This table presents the distance to the site's neighbours and change in volume per atom of 10 point defects in crystals that contain cadmium. The values were computed with r2SCAN using VASP.

| crystal | crystal structure | defect | mean distance to neighbours (Å) | change in volume (%) |
|---|---|---|---|---|
| CdHg2Te2Se | P3m1 | N-doped, cell of 24 atoms | 2.215 | −5.111 |
| Cd2GeSn2O8 | C2/m | Cr-doped, cell of 26 atoms | 1.950 | −2.941 |
| Zn3Cd5Se4S4 | Cm | 20% Ga | 2.428 | −1.109 |
| ZnCd2Hg2Te5 | R3m | 6.67% Sb | 2.666 | −0.490 |
| CdAg | CsCl type | 6.25% Li | 2.888 | −0.478 |
| Cr2CdS4 | spinel | 12.5% Pt | 2.445 | 0.269 |
| CdSe | wurtzite | 5.56% Nb | 2.583 | 0.309 |
| MgCdHgTe3 | P3m1 | In-doped, cell of 36 atoms | 2.909 | 1.000 |
| CdHgTeSe | Pmm2 | 12.5% Br | 3.043 | 1.051 |
| CsCdBr3 | cubic perovskite | 25% Au | 2.766 | 1.536 |

The distance to the site's neighbours is largest for CdHgTeSe with 12.5% Br, with 3.043 Å, and smallest for Cr-doped Cd2GeSn2O8, with 1.950 Å. A larger change in volume per atom is usually accompanied by a larger distance to the site's neighbours in this table. Not every pair follows the trend. Cr2CdS4 with 12.5% Pt, whose change in volume per atom is larger than that of ZnCd2Hg2Te5 with 6.67% Sb (0.269 % versus −0.490 %), has a distance to the site's neighbours of 2.445 Å, which is smaller than the 2.666 Å found for ZnCd2Hg2Te5 with 6.67% Sb.